Calculated values of the band gaps are presented for 6 crystals of space group Cmmm. The calculations were carried out with Quantum ESPRESSO at the PBE level. The geometries used here were obtained from earlier relaxations with PBEsol. The mean atomic mass requires no calculation, as it is fixed by the chemical formula.

```
crystal    band gap (eV)  mean atomic mass (u)
HfSnO4              2.41                 60.20
HfSiO4              2.01                 45.10
HfGeO4              1.75                 52.52
ScV2Ni2N5           0.00                 33.43
Zr2HfNbN4           0.00                 63.73
Hf4CN3              0.00                 96.00
```

For HfSiO4 2.01 eV, HfGeO4 1.75 eV, HfSnO4 2.41 eV, where one element moves down its group while the rest of the composition is unchanged, the band gap rises at some steps and falls at others. The band gap and the mean atomic mass do not appear to be related in any systematic way here. The mean band gap is 2.06 eV for the 3 crystals that contain oxygen and 0.00 eV for all others.